**Mean nearest-neighbour distance and band gap across films with (110) faces that contain phosphorus**

Calculated values of mean nearest-neighbour distance and band gap for 19 films with (110) faces that contain phosphorus follow. All runs used PBEsol in GPAW.

| crystal | crystal structure | film | mean nearest-neighbour distance (Å) | band gap (eV) |
|---|---|---|---|---|
| RhPSe(110) | P2_13 | 8.2 Å | 2.2916 | 0.000 |
| MgGeP2(110) | I-42d | 6.1 Å | 2.3402 | 0.548 |
| NbP(110) | I4_1md | 3.5 Å | 2.4428 | 0.000 |
| AgAsPI(110) | Pmm2 | 5.5 Å | 2.4094 | 0.332 |
| GaP(110) | zinc blende | 9.7 Å | 2.3572 | 0.896 |
| TaNbP2(110) | Pmm2 | 10.5 Å | 2.4665 | 0.000 |
| AlP(110) | zinc blende | 3.9 Å | 2.2951 | 2.209 |
| WP(110) | I4_1md | 6.8 Å | 2.3552 | 0.000 |
| ZnGeP2(110) | I-42d | 7.7 Å | 2.3005 | 0.600 |
| Al5Sb2P3(110) | – | 10 Å, Sb at the surface | 2.3888 | 0.000 |
| RuP2(110) | Pnnm | 7.7 Å | 2.3156 | 0.000 |
| ZnSnP2(110) | I-42d | 8.0 Å | 2.3758 | 0.625 |
| CdGeP2(110) | I-42d | 10.1 Å | 2.3611 | 0.903 |
| BP(110) | zinc blende | 4.8 Å | 1.9225 | 0.000 |
| TaP(110) | I4_1md | 7.0 Å | 2.4455 | 0.000 |
| ScP(110) | rock salt | 3.7 Å | 2.4862 | 0.658 |
| Al5As2P3(110) | – | 10 Å, As at the surface | 2.3618 | 0.734 |
| In2AsP(110) | I-42d | 6.3 Å | 2.5542 | 0.416 |
| Al2AsP(110) | – | 8 Å, P at the surface | 2.3747 | 1.147 |

There is no evident relation between mean nearest-neighbour distance and band gap in these data. In2AsP(110) has the largest mean nearest-neighbour distance in the table (2.5542 Å), and BP(110) has the smallest (1.9225 Å). For AlP(110) and RuP2(110), the mean nearest-neighbour distance is close (2.2951 Å, 2.3156 Å), while the band gap is not (2.209 eV, 0.000 eV).